### Table of mean nearest-neighbour distance and density of states near the Fermi level: crystals of three elements

Below are 14 crystals of three elements. Their mean nearest-neighbour distance and density of states near the Fermi level come from r2SCAN calculations run in VASP. The mean atomic mass needs no calculation of the crystal. It is fixed by the chemical formula.

```
crystal            mean nearest-neighbour distance (Å)  mean atomic mass (u)  DOS within 0.2 eV of the Fermi level (states/eV per atom)
Rh2IrSn (I4/mmm)                                 2.770                 129.2                                                      1.134
Ba3GaO (Pm-3m)                                   2.938                  99.5                                                      0.936
V2CN (P4/mmm)                                    2.062                  32.0                                                      0.643
Nb2SbC (P6_3/mmc)                                2.399                  79.9                                                      0.513
TiNbSi4 (Amm2)                                   2.505                  42.2                                                      0.384
Nb4CN3 (Cmmm)                                    2.181                  53.2                                                      0.372
CuAu2Sn (P-6m2)                                  2.663                 144.0                                                      0.330
Ba3Al2Sn2 (Immm)                                 3.090                 100.5                                                      0.327
CrSO6 (P4/mmm)                                   1.662                  22.5                                                      0.293
Ru2SiGe (P4/mmm)                                 2.553                  75.7                                                      0.152
SnAsO4 (I-4m2)                                   1.995                  42.9                                                      0.132
Ta2AsP (Imm2)                                    2.551                 116.9                                                      0.124
Ge3Sn2C (P3m1)                                   2.297                  77.9                                                      0.094
ZrSnS4 (Cmmm)                                    2.518                  56.4                                                      0.044
```

- The largest mean nearest-neighbour distance in the set belongs to Ba3Al2Sn2 at 3.090 Å, the smallest to CrSO6 at 1.662 Å.
- In most cases a crystal whose mean nearest-neighbour distance is larger than another's also has a mean atomic mass that is higher.
- Ba3Al2Sn2 and CuAu2Sn go the other way. Although the mean nearest-neighbour distance of Ba3Al2Sn2 is larger (3.090 Å versus 2.663 Å), its mean atomic mass of 100.5 u is lower than the 144.0 u found for CuAu2Sn.
- A similar mean nearest-neighbour distance does not mean a similar mean atomic mass: Ta2AsP and ZrSnS4 have mean nearest-neighbour distances of 2.551 Å and 2.518 Å but mean atomic masses of 116.9 u and 56.4 u.